**Silicon interstitials: maximum gap near the Fermi level and maximum shift of a host atom**

This section reports maximum gap near the Fermi level and maximum shift of a host atom of 8 silicon interstitials, computed with PBEsol in VASP 6.6.1.

```
crystal     crystal structure                             defect  max. gap near the Fermi level (eV)  max. shift of a host atom (Å)
Si                    diamond  Si interstitial, cell of 55 atoms                                 0.4                          0.111
MgSiAs2                 I-42d  Si interstitial, cell of 33 atoms                                 0.7                          0.689
Mg2SiSnN4                 I-4  Si interstitial, cell of 33 atoms                                 0.9                          0.731
HfZn4SiO8                 I-4  Si interstitial, cell of 29 atoms                                 1.5                          1.277
Si5GeN8                    Pm  Si interstitial, cell of 29 atoms                                 1.7                          0.270
La2Ti2SiO9               C2/m  Si interstitial, cell of 29 atoms                                 1.8                          0.843
Li2Si2O5                 Ccc2  Si interstitial, cell of 37 atoms                                 2.3                          1.034
Si3GeO8                    C2  Si interstitial, cell of 25 atoms                                 2.5                          1.899
```

A larger maximum shift of a host atom mostly goes with a larger maximum gap near the Fermi level in this set. The tendency does not hold for the Si interstitial in Mg2SiSnN4 compared with the Si interstitial in Si5GeN8. With a larger maximum shift of a host atom (0.731 Å, against 0.270 Å for the Si interstitial in Si5GeN8), the Si interstitial in Mg2SiSnN4 has a smaller maximum gap near the Fermi level, 0.9 eV against 1.7 eV. Splitting the table by whether the crystals contain oxygen gives mean maximum gaps near the Fermi level of 2.0 eV for those 4 crystals and 0.9 eV for the others.